The following table gives calculated values for the Fermi velocity and density of states near the Fermi level of 8 crystals of three elements. The calculations were carried out in FLEUR MaX-R8.1 with PW91. The geometry of each crystal was fixed in advance by a relaxation with PBEsol. Only the mean atomic mass is not a calculated quantity here, as it follows from the formula.

| crystal | mean atomic mass (u) | mean Fermi velocity (×10⁵ m/s) | DOS within 0.2 eV of the Fermi level (states/eV per atom) |
|---|---|---|---|
| Ti2AlCo (P4/mmm) | 45.4 | 2.5 | 1.22 |
| Ti2AlRh (P4/mmm) | 56.4 | 3.3 | 1.08 |
| Ni2AuPb (Heusler) | 130.4 | 5.7 | 0.62 |
| TiNbGe2 (Cmmm) | 71.5 | 4.1 | 0.53 |
| NbW2Mo (P4mm) | 139.1 | 7.6 | 0.45 |
| GePb2C (P3m1) | 124.8 | 4.1 | 0.40 |
| GaCu2Ag (F-43m) | 76.2 | 12.1 | 0.27 |
| ZrWN2 (P-6m2) | 75.8 | 3.0 | 0.15 |

- Of the crystals in the table, GaCu2Ag has the highest Fermi velocity, 12.1 ×10⁵ m/s, and Ti2AlCo has the lowest, 2.5 ×10⁵ m/s.
- The table suggests a connection between Fermi velocity and mean atomic mass. Crystals with a higher Fermi velocity usually show a higher mean atomic mass as well.
- The tendency does not hold for every pair. Compare GaCu2Ag and Ni2AuPb: GaCu2Ag has the higher Fermi velocity (12.1 ×10⁵ m/s against 5.7 ×10⁵ m/s), while its mean atomic mass is lower (76.2 u against 130.4 u).
- It is useful to divide the table into two groups. For the 3 crystals that contain titanium, the mean Fermi velocity is 3.3 ×10⁵ m/s. For the other crystals it is 6.5 ×10⁵ m/s.